The following table covers 17 crystals that contain aluminium. The formation energy and minimum direct gap given there were calculated in VASP with PBE+D3. Unlike the other columns, the mean atomic mass is taken from the formula rather than from the calculations.

| crystal | structure | formation energy (eV/atom) | mean atomic mass (u) | minimum direct gap (eV) |
|---|---|---|---|---|
| Al2AsP | R3m | -0.551 | 39.96 | 2.141 |
| AlB3N4 | P-6m2 | -0.619 | 14.43 | 2.592 |
| AlB3P4 | P-6m2 | 0.387 | 22.91 | 0.207 |
| AlBP2 | P3m1 | -0.239 | 24.93 | 1.255 |
| Al3Ga2InP6 | P31m | -0.496 | 43.42 | 1.651 |
| Al3SbAs2 | I-4m2 | -0.343 | 58.76 | 1.141 |
| Al3Ga2InN6 | P31m | -0.882 | 34.94 | 2.100 |
| Al4Se3S | P3m1 | -0.762 | 47.11 | 2.142 |
| AlInCu2O4 | P-3m1 | -1.539 | 41.61 | 1.242 |
| Al3Ga2InAs6 | P31m | -0.388 | 65.40 | 0.741 |
| Al4TeSeS2 | P3m1 | -0.679 | 47.33 | 1.220 |
| AlInP2 | P-4m2 | -0.429 | 50.94 | 1.693 |
| AlP | zinc blende | -0.638 | 28.98 | 3.229 |
| AlInAs2 | P-4m2 | -0.350 | 72.91 | 0.611 |
| Al4Te2SeS | P3m1 | -0.531 | 59.27 | 1.155 |
| InAlSb2 | P-4m2 | -0.126 | 96.33 | 0.412 |
| AlIn2SbP2 | Imm2 | -0.224 | 73.39 | 0.266 |

- There is a general tendency for the formation energy to be lower where the minimum direct gap is larger.
- This does not hold for Al2AsP and AlInCu2O4. The minimum direct gap of Al2AsP is larger, at 2.141 eV against 1.242 eV, but its formation energy is higher, at -0.551 eV/atom against -1.539 eV/atom.
- Likewise, AlInP2 has a larger minimum direct gap than Al4TeSeS2, at 1.693 eV against 1.220 eV, but a higher formation energy, at -0.429 eV/atom against -0.679 eV/atom.
- The minimum direct gap ranges from 0.207 eV for AlB3P4 to 3.229 eV for AlP.

I should add that these calculations say nothing about whether every one of these crystals can be made. Some are known only on paper.